For 6 crystals of space group P4/mmm that contain gold, the density of states near the Fermi level, degree of spin polarisation near the Fermi level and maximum atomic spin moment come from calculations with PBE in VASP. The table collects them. The crystal structures were relaxed beforehand with another method, PBEsol. The mean atomic mass comes from the formula, not from the calculations.

```
crystal    mean atomic mass (u)  DOS within 0.2 eV of the Fermi level (states/eV per atom)  degree of spin polarisation (%)  max. spin moment of an atom (μB)
BaMnAu2                     147                                                        0.7                               43                               4.0
Li2TiAu                      65                                                        0.7                                4                               1.1
AlNi6Au                      72                                                        1.1                               46                               0.4
TiCu2Au                      93                                                        0.8                               25                               0.4
Mn6AlAuC2                    58                                                        0.7                               10                               3.0
TiAg2Au                     115                                                        0.7                               24                               0.7
```

The maximum atomic spin moment and the density of states near the Fermi level tend to move in opposite directions. A larger maximum atomic spin moment usually comes with a lower density of states near the Fermi level.